For 19 crystals that contain ruthenium, densities of states near the Fermi level were calculated with WC using FLEUR MaX-R8.1 and are tabulated below. The crystal structures had been relaxed with PBE before these calculations. The mean atomic mass requires no calculation, only the formula.

| crystal | DOS within 0.2 eV of the Fermi level (states/eV per atom) | mean atomic mass (u) |
|---|---|---|
| RuSi2 (fluorite) | 0.772 | 52 |
| CaRuSO2 (P4/mmm) | 0.529 | 41 |
| TiRuSi2 (P4/mmm) | 0.603 | 51 |
| Al3NiRu2 (P-3m1) | 0.239 | 57 |
| RuB4 (Pnnm) | 0.241 | 29 |
| Al3Rh2Ru (Cmmm) | 0.219 | 65 |
| TiRuSn (P6_3/mmc) | 0.673 | 89 |
| PtRu2 (I4/mmm) | 0.905 | 132 |
| Ni2RuSn (Heusler) | 1.326 | 84 |
| PdRu4Si (P-6m2) | 1.402 | 90 |
| RuOs (Cmmm) | 1.458 | 146 |
| TaRu3 (Cu3Au type) | 1.152 | 121 |
| Al4Ni2IrRu (R-3m) | 0.547 | 65 |
| NiRuSi4 (P4/mmm) | 0.352 | 45 |
| Al4Ni2RhRu (R-3m) | 0.546 | 54 |
| NiRu (CsCl type) | 1.216 | 80 |
| NbRu (CsCl type) | 1.594 | 97 |
| Fe5Pt2Ru (Cmmm) | 1.390 | 96 |
| NiPdRuSi6 (I4mm) | 0.300 | 48 |

The density of states near the Fermi level is highest for NbRu (1.594 states/eV per atom) and lowest for Al3Rh2Ru (0.219 states/eV per atom). On the whole, the mean atomic mass is higher where the density of states near the Fermi level is higher. Compared with Al3Rh2Ru, CaRuSO2 has the higher density of states near the Fermi level (0.529 states/eV per atom against 0.219 states/eV per atom), yet its mean atomic mass of 41 u is lower than the 65 u of Al3Rh2Ru. Mean density of states near the Fermi level: 0.388 states/eV per atom for the 4 crystals that contain aluminium, 0.928 states/eV per atom for the rest.

Some of these crystals exist only on paper, and calculations of this kind do not show which can be made.